Change in volume per atom and maximum gap near the Fermi level computed for a set of cadmium-doped crystals that contain nitrogen

The change in volume per atom and maximum gap near the Fermi level of 11 cadmium-doped crystals that contain nitrogen were computed at the PBE level with VASP. The table below collects the results.

| crystal | crystal structure | defect | change in volume (%) | max. gap near the Fermi level (eV) |
|---|---|---|---|---|
| NaLiN2O6 | R-3 | Cd-doped, cell of 40 atoms | 4.207 | 2.516 |
| GaAlN2 | P3m1 | Cd-doped, cell of 32 atoms | 2.944 | 2.098 |
| YAl3N4 | C2/m | Cd-doped, cell of 32 atoms | 2.602 | 1.929 |
| AlGa2N3 | R3 | Cd-doped, cell of 24 atoms | 3.896 | 1.852 |
| Al5Ga2InN8 | P-42m | Cd-doped, cell of 32 atoms | 2.914 | 1.843 |
| ScGaN2 | R-3m | Cd-doped, cell of 28 atoms | 2.677 | 1.609 |
| Sc3GaN4 | Pmm2 | Cd-doped, cell of 32 atoms | 1.858 | 1.266 |
| Sc5In3N8 | Cm | Cd-doped, cell of 32 atoms | 0.406 | 1.055 |
| Al2InN3 | P3m1 | Cd-doped, cell of 36 atoms | 1.811 | 1.027 |
| Sc2Al2InN5 | R-3m | Cd-doped, cell of 40 atoms | 2.455 | 0.649 |
| YScN2 | P3m1 | Cd-doped, cell of 36 atoms | 1.128 | 0.493 |

As a tendency, the maximum gap near the Fermi level was larger for crystals with a larger change in volume per atom. Cd-doped Al5Ga2InN8 was an exception when compared with Cd-doped YAl3N4. Its change in volume per atom was larger, 2.914 % against 2.602 %, and yet its maximum gap near the Fermi level was smaller, 1.843 eV against 1.929 eV. A further case was recorded for Cd-doped Sc2Al2InN5 and Cd-doped Sc5In3N8: although the change in volume per atom of Cd-doped Sc2Al2InN5 (2.455 %) was larger than that of Cd-doped Sc5In3N8 (0.406 %), the maximum gap near the Fermi level of Cd-doped Sc2Al2InN5 (0.649 eV) was smaller than that of Cd-doped Sc5In3N8 (1.055 eV).